Distance to the site's neighbours and density of states near the Fermi level across point defects in crystals that contain ruthenium

Here we have 11 point defects in crystals that contain ruthenium, and for each one the table lists the distance to the site's neighbours and density of states near the Fermi level, all calculated with PBEsol in CP2K.

```
crystal    crystal structure                                             defect  mean distance to neighbours (Å)  DOS within 0.4 eV of the Fermi level (states/eV per atom)
CoRu2Mo               P4/mmm                                             25% Ti                            2.646                                                        0.9
RuO2                P4_2/mnm                         Na-doped, cell of 24 atoms                            2.196                                                        0.6
Al2CoRu                 R-3m                                           6.25% Sn                            2.605                                                        0.6
GaRu                  P4/mmm  12.5% In, −1.5% biaxial strain in the (001) plane                            2.688                                                        0.8
YRu3B2                P6/mmm                                              25% C                            2.143                                                        0.6
RuRe2B2               P4/mbm                                              25% W                            2.640                                                        0.5
RuTe2                   Pa-3                                             25% In                            2.979                                                        0.4
IrRu3O8                 P2/m                                            12.5% N                            1.916                                                        0.6
SrRuO3                  Imma                                           16.7% Cl                            2.364                                                        0.6
TiRuPb2O6               I4/m                                            16.7% F                            2.208                                                        0.3
VRu                CsCl type                                             25% Mn                            2.571                                                        1.1
```

As for density of states near the Fermi level and distance to the site's neighbours, I can't see a clear link between them in these numbers. If we take just the 4 crystals that contain oxygen, their distance to the site's neighbours averages 2.171 Å, against 2.610 Å for the other crystals.